Table of transverse speed of sound and bulk modulus: crystals that contain hydrogen

Calculated with PW91 in SIESTA: transverse speed of sound and bulk modulus of 7 crystals that contain hydrogen.

```
crystal,transverse speed of sound (km/s),bulk modulus (GPa)
Li4H3IO3 (P2_1/m),1.96,19.75
LaH2 (fluorite),2.57,61.54
InH2F (P4/mmm),2.71,53.68
GaH2F (P4/mmm),3.52,62.58
NbH2 (fluorite),3.38,176.55
VH2 (fluorite),4.46,180.98
ScH2F (P4/mmm),3.92,57.25
```

Transverse speed of sound and bulk modulus tend to rise together. A higher transverse speed of sound usually comes with a higher bulk modulus. Against the trend, ScH2F has a higher transverse speed of sound than NbH2, 3.92 km/s against 3.38 km/s, and a bulk modulus that is lower, 57.25 GPa against 176.55 GPa. VH2 has the highest transverse speed of sound in the table, 4.46 km/s. Li4H3IO3 has the lowest, 1.96 km/s.